For each of 15 films with (11-20) faces, we calculated the mean nearest-neighbour distance and density of states near the Fermi level with PBEsol, using the unnamed code, and the results are collected in the table below.

| crystal | crystal structure | film | mean nearest-neighbour distance (Å) | DOS within 0.2 eV of the Fermi level (states/eV per atom) |
|---|---|---|---|---|
| WSiC2(11-20) | P6_3mc | 4.6 Å | 1.864 | 0.244 |
| LiFeO2(11-20) | R-3m | 5.6 Å | 1.901 | 0.421 |
| Ti3NbCN3(11-20) | R3m | 6.0 Å | 2.011 | 0.480 |
| MgMnMo2N4(11-20) | P-3m1 | 7.1 Å | 2.018 | 0.480 |
| TiW2CN2(11-20) | P-6m2 | 4.3 Å | 2.034 | 0.766 |
| Ta2Nb2C3(11-20) | R3m | 4.7 Å | 2.068 | 0.634 |
| Ti3Ta2NbC3(11-20) | – | 9 Å, Nb at the surface | 2.076 | 0.791 |
| Re3N(11-20) | P-6m2 | 5.6 Å | 2.142 | 0.628 |
| W2SiC(11-20) | P-6m2 | 7.4 Å | 2.195 | 0.481 |
| Ti2GaC(11-20) | P6_3/mmc | 7.6 Å | 2.195 | 0.811 |
| Ta2CS(11-20) | R-3m | 4.9 Å | 2.223 | 0.528 |
| Co2NiSi6(11-20) | P-3m1 | 5.6 Å | 2.281 | 0.526 |
| MnCoSn(11-20) | P6_3/mmc | 6.4 Å | 2.537 | 0.958 |
| Ti3Al2Mo(11-20) | P-3m1 | 8.9 Å | 2.655 | 1.015 |
| Y4InAgHg2(11-20) | R-3m | 12.9 Å | 3.083 | 1.051 |

Y4InAgHg2(11-20) stands out with the highest density of states near the Fermi level in the table (1.051 states/eV per atom), while the lowest density of states near the Fermi level belongs to WSiC2(11-20) (0.244 states/eV per atom). A higher density of states near the Fermi level and a larger mean nearest-neighbour distance tend to go together in these crystals, even if not every crystal fits the pattern. Look at Ti3Ta2NbC3(11-20) and Co2NiSi6(11-20) to see that the rule is not strict: Ti3Ta2NbC3(11-20) has a higher density of states near the Fermi level (0.791 states/eV per atom against 0.526 states/eV per atom), but a smaller mean nearest-neighbour distance (2.076 Å against 2.281 Å).